Here you find 7 point defects in crystals that contain cadmium, each with its maximum atomic spin moment, gap between filled and empty levels and defect formation energy. These numbers come from PBEsol calculations run in Quantum ESPRESSO 7.5.

| crystal | crystal structure | defect | max. spin moment of an atom (μB) | gap between filled and empty levels (eV) | defect formation energy (eV) |
|---|---|---|---|---|---|
| CdSnO3 | C2/m | Sn vacancy, cell of 29 atoms | 0.9 | 0.000 | 10.291 |
| Be3CdSe3S | R3m | Cd-on-S antisite, cell of 32 atoms | 0.1 | 0.299 | 4.877 |
| In2CdO4 | spinel | In vacancy, cell of 27 atoms | 0.4 | 0.000 | 8.853 |
| MgZnCdO3 | Cm | Cd vacancy (site 1 of 2), cell of 35 atoms | 0.3 | 0.000 | 5.028 |
| Cd2SnO4 | Pbam | Cd-on-Sn antisite, cell of 28 atoms | 0.3 | 0.000 | 5.039 |
| CdHgPI | Pmm2 | Hg vacancy, cell of 31 atoms | 0.4 | 0.127 | 2.232 |
| ZnCdC4S4N4 | I-4 | C vacancy, cell of 27 atoms | 0.6 | 0.627 | 1.852 |

The highest defect formation energy in the table belongs to the Sn vacancy in CdSnO3, with 10.291 eV, and the lowest to the C vacancy in ZnCdC4S4N4, with 1.852 eV. On the whole, a higher defect formation energy tends to come with a smaller gap between filled and empty levels. An exception: the Cd-on-S antisite in Be3CdSe3S has a defect formation energy of 4.877 eV and the Hg vacancy in CdHgPI one of 2.232 eV, so the defect formation energy of the Cd-on-S antisite in Be3CdSe3S is higher. Even so, the gap between filled and empty levels of the Cd-on-S antisite in Be3CdSe3S (0.299 eV) is larger than that of the Hg vacancy in CdHgPI (0.127 eV). If you take only the 4 crystals that contain oxygen, the mean defect formation energy is 7.303 eV, compared with 2.987 eV for the rest.